Calculated minimum optical phonon frequency, density and maximum zone-centre phonon frequency without LO shift for crystals that contain antimony

Using PBEsol in GPAW, we calculated the minimum optical phonon frequency, density and maximum zone-centre phonon frequency without LO shift of 10 crystals that contain antimony, which the table below summarizes.

| crystal | min. optical phonon at Γ (cm⁻¹) | density (g/cm³) | max. phonon at Γ, no LO shift (cm⁻¹) |
|---|---|---|---|
| LiBeSb (P4/nmm) | 24 | 4.335 | 490.1 |
| AlSbAsP (P3m1) | 36 | 3.957 | 474.0 |
| AlIn2SbP2 (Imm2) | 50 | 4.631 | 370.3 |
| Al2SbAs (R3m) | 57 | 4.006 | 356.5 |
| AlBiSb2 (P-4m2) | 32 | 5.659 | 280.9 |
| BaCdSbF (P4/nmm) | 38 | 6.463 | 226.3 |
| In2SbP (R-3m) | 80 | 6.717 | 186.1 |
| Sr2SbF (P4/mmm) | 50 | 4.575 | 177.6 |
| InNiSb (half-Heusler) | 143 | 8.322 | 164.2 |
| GaSb (I-4m2) | 54 | 6.983 | 150.4 |

The maximum zone-centre phonon frequency without LO shift mostly decreases as the density increases. Compared with Sr2SbF, AlBiSb2 has a higher density (5.659 g/cm³ against 4.575 g/cm³) but a higher maximum zone-centre phonon frequency without LO shift (280.9 cm⁻¹ against 177.6 cm⁻¹), contrary to the trend. AlIn2SbP2 and Sr2SbF are close in density (4.631 g/cm³ versus 4.575 g/cm³) but differ clearly in maximum zone-centre phonon frequency without LO shift (370.3 cm⁻¹ versus 177.6 cm⁻¹).